### Table of mean nearest-neighbour distance and formation energy for crystals that contain tungsten

We ran LDA calculations in VASP 6.6.1 for 15 crystals that contain tungsten. The table shows the resulting mean nearest-neighbour distance and formation energy.

| crystal | structure | mean nearest-neighbour distance (Å) | formation energy (eV/atom) |
|---|---|---|---|
| Au4WO4 | I4/mmm | 2.0151 | -0.547 |
| RhW | WC type | 2.7025 | -0.087 |
| CoW | P4/mmm | 2.5914 | -0.032 |
| HfWCN | P3m1 | 2.1913 | -0.854 |
| CaWO4 | I4_1/a | 1.8943 | -2.985 |
| TaAl6W | P4/mmm | 2.6829 | -0.233 |
| WSnO5 | I4mm | 1.8515 | -1.996 |
| W2MoN3 | R32 | 2.1639 | -0.607 |
| Ti3WN4 | P-3m1 | 2.1152 | -1.599 |
| WMo3N4 | P-3m1 | 2.1417 | -0.778 |
| ZrW3Si5 | Cm | 2.5509 | -0.298 |
| CuW | Cmme | 2.5006 | 0.234 |
| TiW3N4 | P-6m2 | 2.1291 | -0.996 |
| Sr3CaZn2W2O12 | P1 | 2.0317 | -2.849 |
| NbW3O8 | C222 | 1.9690 | -2.399 |

Compare the formation energy and mean nearest-neighbour distance columns. Mostly, where the formation energy is higher, the mean nearest-neighbour distance is larger too. Not all crystals follow it. Au4WO4 has a higher formation energy than HfWCN, -0.547 eV/atom versus -0.854 eV/atom. Its mean nearest-neighbour distance, however, is smaller: 2.0151 Å versus 2.1913 Å. CuW and TaAl6W are also an exception. CuW has the higher formation energy (0.234 eV/atom against -0.233 eV/atom). But its mean nearest-neighbour distance is smaller: 2.5006 Å against 2.6829 Å. WSnO5 has the smallest mean nearest-neighbour distance of all entries. RhW has the largest mean nearest-neighbour distance.